**Table of formation energy, c-axis Drude plasma energy and c-axis product of resistivity and mean free path for crystals of space group P4/mmm that contain palladium**

The table below lists the formation energy, c-axis Drude plasma energy and c-axis product of resistivity and mean free path of 12 crystals of space group P4/mmm that contain palladium. All values were calculated with PBEsol in VASP 6.6.1.

| crystal | formation energy (eV/atom) | c-axis Drude plasma energy (eV) | c-axis product of resistivity and mean free path (×10⁻¹⁶ Ω m²) |
|---|---|---|---|
| ZnPd | -0.570 | 9.0 | 7.223 |
| In4AuPd | -0.332 | 7.2 | 11.264 |
| In4NiPd | -0.280 | 6.9 | 10.666 |
| Co2NiPd | 0.081 | 6.3 | 6.314 |
| Co3Pd | 0.065 | 6.0 | 8.037 |
| InAu2Pd | -0.294 | 5.8 | 9.982 |
| Ni3Pd | 0.040 | 5.8 | 6.608 |
| FePd3 | -0.074 | 5.0 | 14.839 |
| InAuPd2 | -0.453 | 4.5 | 19.700 |
| BaPd2Bi2 | -0.500 | 4.3 | 18.074 |
| BaPd2P2 | -0.855 | 3.0 | 40.802 |
| Y3Zn2Pd | -0.538 | 2.7 | 26.632 |

The formation energy spans from -0.855 eV/atom for BaPd2P2 to 0.081 eV/atom for Co2NiPd. As a rule, where the c-axis product of resistivity and mean free path is larger, the formation energy is lower. FePd3 and ZnPd go against this tendency: FePd3 has the larger c-axis product of resistivity and mean free path (14.839 ×10⁻¹⁶ Ω m² against 7.223 ×10⁻¹⁶ Ω m²), yet its formation energy is higher, -0.074 eV/atom against -0.570 eV/atom. Averaged over the 3 crystals that contain nickel, the formation energy is -0.053 eV/atom, and over the remaining ones it is -0.395 eV/atom.